Crystals of two elements: degree of spin polarisation near the Fermi level and maximum atomic spin moment

The degree of spin polarisation near the Fermi level and maximum atomic spin moment of 9 crystals of two elements were calculated with PBEsol, using GPAW 26.7.0 with local orbitals, and are collected in the table.

| crystal | structure | degree of spin polarisation (%) | max. spin moment of an atom (μB) |
|---|---|---|---|
| FeCo | Cmmm | 61.6 | 2.45 |
| CoAg | CsCl type | 72.2 | 1.66 |
| Mn3Ge | P6_3/mmc | 53.6 | 1.37 |
| Fe5Co3 | Im-3m | 46.0 | 2.58 |
| CoAg2 | fluorite | 83.5 | 1.68 |
| Fe5Co3 | C2/m | 40.1 | 2.49 |
| Co7Pt | Fm-3m | 73.1 | 1.78 |
| MnBi | NiAs type | 3.4 | 3.34 |
| MnTe | NiAs type | 34.8 | 3.44 |

Where the maximum atomic spin moment is larger, the degree of spin polarisation near the Fermi level is mostly lower. Compare Co7Pt with Mn3Ge: the maximum atomic spin moment is 1.78 μB and 1.37 μB respectively, so Co7Pt has the larger maximum atomic spin moment, yet its degree of spin polarisation near the Fermi level is higher (73.1 % against 53.6 %).